Below are 8 crystals of space group P6/mmm that contain zinc. The density, lattice parameter a and band gap shown for them are LDA results from VASP 6.6.1. The mean atomic mass needs no calculation of this kind. You can read it off the formula.

```
crystal,density (g/cm³),a (Å),mean atomic mass (u),band gap (eV)
LaZn5,7.660,5.3006,78,0.000
Zn3Tl2TeN2,6.579,6.1327,95,0.000
Cs2Zn3N2O,3.903,6.0962,63,0.000
Cs2Zn3SN2,3.991,6.1484,65,0.580
Cs2Zn3SeN2,4.320,6.1799,71,0.603
Cs2Zn3TeN2,4.619,6.2496,77,0.668
Rb2Zn3TeN2,4.227,6.1991,65,0.756
K2Zn3TeN2,3.712,6.1733,54,0.782
```

In the table, Cs2Zn3TeN2 has the largest lattice parameter a. That value is 6.2496 Å. At the other end sits LaZn5, with 5.3006 Å. Put the band gap next to the lattice parameter a. Where the band gap is larger, the lattice parameter a is mostly larger as well.

K2Zn3TeN2 and Cs2Zn3TeN2 break the pattern. The band gap of K2Zn3TeN2 is larger: 0.782 eV against 0.668 eV. But its lattice parameter a is smaller: 6.1733 Å against 6.2496 Å. Now follow one group down the periodic table: Cs2Zn3SN2 6.1484 Å, Cs2Zn3SeN2 6.1799 Å, Cs2Zn3TeN2 6.2496 Å. Only one element changes. The lattice parameter a rises at each step.

Measured band gaps are usually larger than those calculated with LDA. Whether all of these crystals can be made is a separate question. Calculations like these do not answer it. Some of the crystals exist only on paper.